### Crystals that contain nickel: volume per atom and density

For 19 crystals that contain nickel the table gives volume per atom and density. The numbers were calculated with PBE, run in VASP. The mean atomic mass column comes from the formula alone, not from the calculations.

```
crystal,mean atomic mass (u),volume per atom (Å³),density (g/cm³)
Mg5NiS6 (P1),31.0,17.2,3.00
Al3NiSi (P4mm),33.5,17.8,3.12
Al5Ni (Cmmm),32.3,15.0,3.58
NiSi3 (Pm-3n),35.7,13.2,4.48
Ti3NiSi4 (Pmm2),39.3,14.3,4.56
Ti3NiSi4 (R3),39.3,14.3,4.57
NiSi2 (P4/nmm),38.3,12.9,4.91
TiNi3Si4 (Pmm2),42.0,12.9,5.42
LaNiI (P4/mmm),108.2,28.3,6.34
Ni2Si (P6/mmm),48.5,11.3,7.14
MgNi3Te4 (P-3m1),88.8,20.4,7.22
NiPdGe6 (Fm-3m),75.1,17.2,7.25
Ni2Si (P6_3/mmc),48.5,11.0,7.29
Ni2Cu (antifluorite),60.3,13.4,7.49
Ni3O (Fm-3m),48.0,10.5,7.60
AlNi5 (C2/m),53.4,11.4,7.77
Ni3H2 (P-3m1),35.6,7.3,8.09
NiSb (rock salt),90.2,18.3,8.20
NiCu2 (P6_3/mmc),61.9,11.5,8.93
```

NiCu2 has the highest density in the table, 8.93 g/cm³, while Mg5NiS6 has the lowest, 3.00 g/cm³. A higher density usually comes with a higher mean atomic mass here, with some exceptions.

Take Ni3H2 and LaNiI: the density is higher for Ni3H2 (8.09 g/cm³ against 6.34 g/cm³), but the mean atomic mass is lower (35.6 u against 108.2 u). Compared with Ni3H2, LaNiI has heavier atoms but a lower density. Each atom in LaNiI takes up 28.3 Å³, against 7.3 Å³ in Ni3H2. With density equal to mean atomic mass over volume per atom, the larger volume explains the result. Compare Ni3O with MgNi3Te4 as well. The density is higher for Ni3O, 7.60 g/cm³ against 7.22 g/cm³, yet the mean atomic mass of Ni3O is lower: 48.0 u against 88.8 u for MgNi3Te4. MgNi3Te4 is less dense than Ni3O despite its heavier atoms because they take up more room, 20.4 Å³ per atom against 10.5 Å³. Density is mean atomic mass divided by volume per atom, so the larger volume explains it. Ni2Si (P6/mmm) and MgNi3Te4 have nearly the same density, 7.14 g/cm³ and 7.22 g/cm³, but clearly different mean atomic masses, 48.5 u and 88.8 u.